The table below lists the bulk modulus, shear modulus, formation energy and longitudinal speed of sound of 12 crystals of space group Pmmm that contain platinum, all calculated with SevenNet-l3i5 in SevenNet.

| crystal | bulk modulus (GPa) | shear modulus (GPa) | formation energy (eV/atom) | longitudinal speed of sound (km/s) |
|---|---|---|---|---|
| FeNiPt2 | 182 | 77 | -0.17 | 4.303 |
| Ti2CoCu2Pt2Ru | 196 | 53 | -0.47 | 4.788 |
| Fe2CoPt | 248 | 88 | -0.19 | 5.466 |
| FeNiPdPt | 172 | 60 | -0.14 | 4.476 |
| NiPd2Pt2Ge | 159 | 23 | -0.12 | 3.927 |
| MnFe2Ni5Pt4 | 202 | 72 | -0.21 | 4.739 |
| FeNi2Pt | 196 | 61 | -0.10 | 4.734 |
| MnFe2Pd5Pt4 | 184 | 77 | -0.19 | 4.572 |
| Pd2Pt2SiGe | 164 | 28 | -0.59 | 4.118 |
| AlCuAgPt | 153 | 40 | -0.40 | 4.319 |
| Pd2Pt2GeSn | 120 | 24 | -0.41 | 3.572 |
| MnFeCoPt | 193 | 74 | -0.16 | 4.914 |

Of the crystals in the table, FeNi2Pt has the highest formation energy, at -0.10 eV/atom, and Pd2Pt2SiGe has the lowest formation energy, at -0.59 eV/atom. For these crystals, the formation energy and the shear modulus seem to vary independently of each other. Taking only the 7 crystals that contain iron, we get a mean formation energy of -0.17 eV/atom. The other crystals give -0.40 eV/atom.